### Formation energy and density for crystals that contain silver: calculated values

We computed formation energy and density with PBEsol in VASP for 15 crystals that contain silver, and the table gives the results.

```
crystal                    formation energy (eV/atom)  density (g/cm³)
YAgSO (R3m)                                   -1.7727            5.993
ZnAgF3 (cubic perovskite)                     -1.6746            6.012
Rb2InAgBrCl5 (I4mm)                           -1.3661            3.844
NaAgH2O2 (Pma2)                               -0.9393            4.487
Al2CuAgS4 (I-42m)                             -0.7702            3.803
Ag2SnPbO4 (P-6m2)                             -0.6806            7.644
AlAgSe2 (Amm2)                                -0.4427            4.942
SrCuAgGe2 (I-4m2)                             -0.3665            6.883
CuAgCl2 (P4/mmm)                              -0.2845            5.527
AgSn8Sb (C222)                                 0.0259            7.343
CdAg2Sn (F-43m)                                0.0820            9.335
NiAg2Sn (Heusler)                              0.1350           10.006
Ag3Au3Bi2 (Pmm2)                               0.1461           13.569
VAg8 (I4/mmm)                                  0.1607           10.187
NiAg (R-3m)                                    0.2675           10.221
```

The highest formation energy in the table belongs to NiAg (0.2675 eV/atom), the lowest to YAgSO (-1.7727 eV/atom). If you compare crystals two at a time, the one with the higher formation energy mostly also has the higher density. Look at Al2CuAgS4 and YAgSO to see that the rule is not strict: Al2CuAgS4 has a higher formation energy (-0.7702 eV/atom against -1.7727 eV/atom), but a lower density (3.803 g/cm³ against 5.993 g/cm³). ZnAgF3 and AlAgSe2 form one more exception. Although AlAgSe2 has the higher formation energy (-0.4427 eV/atom, compared with -1.6746 eV/atom for ZnAgF3), the density of AlAgSe2 is lower, at 4.942 g/cm³ against 6.012 g/cm³.